**Calculated values for crystals of three elements, band gap and maximum atomic spin moment**

For 7 crystals of three elements we calculated the band gap and maximum atomic spin moment with mTASK, using VASP. The results are collected in the table below. Keep in mind that the geometries come from an earlier relaxation with r2SCAN. The mean atomic mass follows from the formula, so it does not depend on the method used.

```
crystal   structure  mean atomic mass (u)  band gap (eV)  max. spin moment of an atom (μB)
Al2CoPd6         Cm                    83            0.0                               2.3
CoPtH6          R-3                    33            0.0                               1.9
CoPtBr6         R-3                    92            1.3                               2.7
Co3Ni3Ru        R3m                    65            0.0                               2.1
Y2Ru2O7       Fd-3m                    45            0.0                               1.7
RbCr5S8        C2/m                    43            0.6                               3.4
CoPtCl6         R-3                    58            1.7                               2.7
```

The maximum atomic spin moment spans a range from 1.7 μB for Y2Ru2O7 up to 3.4 μB for RbCr5S8. Sorting by maximum atomic spin moment and by band gap gives broadly similar orders, since crystals with a larger maximum atomic spin moment tend to have a larger band gap. When RbCr5S8 and CoPtCl6 are compared, the tendency is reversed: RbCr5S8 has the larger maximum atomic spin moment, 3.4 μB against 2.7 μB, yet its band gap is smaller, 0.6 eV against 1.7 eV.